The table lists the bulk modulus and volume per atom of 8 crystals of three elements, which I calculated with SevenNet-l3i5 in SevenNet 0.13.0.

```
crystal,bulk modulus (GPa),volume per atom (Å³)
MnCoB8 (P2/m),204,7.30
AlNi4Si (P-6m2),194,11.23
Sc2Sn2O7 (Fd-3m),169,12.14
Al5Cu3Ru2 (P4/mmm),142,13.38
Co3Ni2Pd5 (P3m1),189,13.40
Cu6PdSn (P4/mmm),134,13.57
Zr6P5C (C2/m),135,17.63
MgZn7Te8 (Pm),43,30.29
```

MgZn7Te8 has the largest volume per atom in the table (30.29 Å³), and MnCoB8 has the smallest volume per atom (7.30 Å³). Most crystals with a higher bulk modulus have a smaller volume per atom. One exception is Co3Ni2Pd5: its bulk modulus is higher than that of Sc2Sn2O7 (189 GPa against 169 GPa), yet its volume per atom is larger (13.40 Å³ against 12.14 Å³).